Formation energy and mean nearest-neighbour distance for a set of crystals of space group Pmmm

The formation energy and mean nearest-neighbour distance given here for 10 crystals of space group Pmmm are calculated values (PBEsol, VASP). The column of mean atomic masses follows from the formulas and requires no calculation of the crystals.

```
crystal	formation energy (eV/atom)	mean atomic mass (u)	mean nearest-neighbour distance (Å)
WMo	-0.01	139.90	2.722
TaWO4	-2.30	71.46	1.994
ZrHf3Si4	-0.57	92.38	2.713
Al8Co3Ru5	-0.63	56.13	2.515
Co3NiSi8	-0.58	38.35	2.293
Ta3Al5	-0.22	84.72	2.751
MnHgTe2	0.04	127.68	2.932
Ca3MgO4	-2.93	26.07	2.281
ZrTi2MoSi4	-0.48	49.41	2.572
ScVH2	-0.27	24.48	1.824
```

Among the listed crystals, the mean nearest-neighbour distance is largest for MnHgTe2 (2.932 Å) and smallest for ScVH2 (1.824 Å). Crystals with a larger mean nearest-neighbour distance tend to have a higher mean atomic mass, although not without exception. Co3NiSi8 and TaWO4 do not follow this trend. Co3NiSi8 has the larger mean nearest-neighbour distance (2.293 Å against 1.994 Å), but its mean atomic mass is lower (38.35 u against 71.46 u).